Minimum direct gap and electron affinity in sheets that contain nitrogen

The minimum direct gap and electron affinity of 10 sheets that contain nitrogen follow. They were calculated with GPAW, using HSE06@PBE. The crystal structures were relaxed beforehand with a different method, PBE.

```
crystal,minimum direct gap (eV),electron affinity (eV)
Ga2NCl,3.12,3.23
Al2NCl,3.54,2.55
ZrBrN,3.09,4.01
Sn2BrN,1.19,4.59
Ge2IN,1.52,4.09
Ge2NCl,1.82,3.80
GaN,3.73,2.80
Ge2BrN,1.69,3.92
AlN,4.87,2.18
HfIN,3.03,3.64
```

AlN has the largest minimum direct gap in the table, 4.87 eV. Sn2BrN has the smallest minimum direct gap, 1.19 eV. As a rule, the minimum direct gap is smaller where the electron affinity is larger. The rule is not strict.

An exception: ZrBrN has a larger electron affinity than Ge2NCl (4.01 eV against 3.80 eV). Its minimum direct gap is larger all the same (3.09 eV against 1.82 eV). Same electron affinity, nearly: 4.01 eV for ZrBrN, 4.09 eV for Ge2IN. The minimum direct gap, however, is 3.09 eV and 1.52 eV.